Using UPET and PET-OMat-S, I worked out the density and volume per atom of 7 crystals that contain zinc. The results are gathered in the table. No calculation lies behind the mean atomic mass. The formula fixes it.

```
crystal       structure  density (g/cm³)  mean atomic mass (u)  volume per atom (Å³)
ZnCu              Fd-3m             8.25                  64.5                 12.97
Zn4CdSeS4           R3m             4.40                  58.1                 21.94
TiZnCu2Se2S2       Aem2             4.59                  57.8                 20.90
MgZn3Se2S2           Pm             4.06                  55.3                 22.64
Zn6WTeN8             Pm             6.61                  51.0                 12.80
CaZn2P2           P-3m1             3.99                  46.6                 19.40
HfZnF6            Fm-3m             4.45                  44.7                 16.70
```

As a rule of thumb, the density and the volume per atom pull in opposite directions here: where the density is higher, the volume per atom tends to be smaller. The tendency does not hold for Zn4CdSeS4 compared with CaZn2P2. Although the density of Zn4CdSeS4 is higher (4.40 g/cm³ against 3.99 g/cm³), its volume per atom, 21.94 Å³, is larger than the 19.40 Å³ of CaZn2P2. Although Zn4CdSeS4 has more volume per atom than CaZn2P2, it ends up denser. Its atoms average 58.1 u, while those of CaZn2P2 average 46.6 u, and with density defined as mean atomic mass over volume per atom, this mass difference is what decides the matter.